# Results for crystals that contain germanium: maximum zone-centre phonon frequency without LO shift, Young's modulus and density

This table holds the maximum zone-centre phonon frequency without LO shift, Young's modulus and density of 7 crystals that contain germanium. All values were computed in MACE at the MACE-MPA-0+D3(BJ) level.

```
crystal            max. phonon at Γ, no LO shift (cm⁻¹)  Young's modulus (GPa)  density (g/cm³)
Cd2SiGeN4 (I-4)                                     799                 169.65            6.343
Zr3GeO8 (C222)                                      772                 109.68            4.790
ZrGeO4 (P2_1/c)                                     752                 249.39            5.608
Zr3Hf3Ge2O16 (C2)                                   752                 164.15            7.604
GeTeO4 (Cmmm)                                       634                 161.06            6.072
SiGeP2 (Cm)                                         438                  67.06            3.371
GeSnSe4 (C2/m)                                      216                  40.41            5.974
```

The highest maximum zone-centre phonon frequency without LO shift in the set belongs to Cd2SiGeN4 at 799 cm⁻¹, the lowest to GeSnSe4 at 216 cm⁻¹. Crystals with a higher Young's modulus mostly have a higher maximum zone-centre phonon frequency without LO shift as well, though not in every case. This does not hold for ZrGeO4 against Zr3GeO8. With 249.39 GPa its Young's modulus is higher than the 109.68 GPa of Zr3GeO8, but its maximum zone-centre phonon frequency without LO shift is lower: 752 cm⁻¹ compared with 772 cm⁻¹. The 4 crystals that contain oxygen have a mean maximum zone-centre phonon frequency without LO shift of 728 cm⁻¹, the others one of 484 cm⁻¹.